# Results for crystals of space group R-3: mean nearest-neighbour distance and band gap

Computed values of the mean nearest-neighbour distance and band gap are given for 10 crystals of space group R-3. We used r2SCAN within the unnamed code. We list the mean atomic mass for reference. It derives from the formula, not from the calculations.

| crystal | mean nearest-neighbour distance (Å) | band gap (eV) | mean atomic mass (u) |
|---|---|---|---|
| C | 1.4875 | 3.7 | 12 |
| ScInO3 | 2.0782 | 3.9 | 42 |
| LiTaO3 | 1.9537 | 5.0 | 47 |
| MgSiSe3 | 2.5021 | 1.1 | 58 |
| Lu2CdSiO6 | 1.9224 | 3.8 | 59 |
| ZnPbO3 | 2.0641 | 0.4 | 64 |
| MgGeSe3 | 2.5738 | 0.2 | 67 |
| MgSnSe3 | 2.6686 | 0.6 | 76 |
| Y3Ag4 | 2.9275 | 0.0 | 100 |
| Ta3Ni4 | 2.4534 | 0.0 | 111 |

Moving one element down its group gives MgSiSe3 1.1 eV, MgGeSe3 0.2 eV, MgSnSe3 0.6 eV. The band gap is not monotonic along this series. In most cases, the crystals with a larger band gap have a lower mean atomic mass. LiTaO3 and C run against this trend. LiTaO3 has the larger band gap (5.0 eV against 3.7 eV). Yet its mean atomic mass is higher (47 u against 12 u). The 4 crystals that contain oxygen have a mean band gap of 3.3 eV. The remaining crystals average 0.9 eV.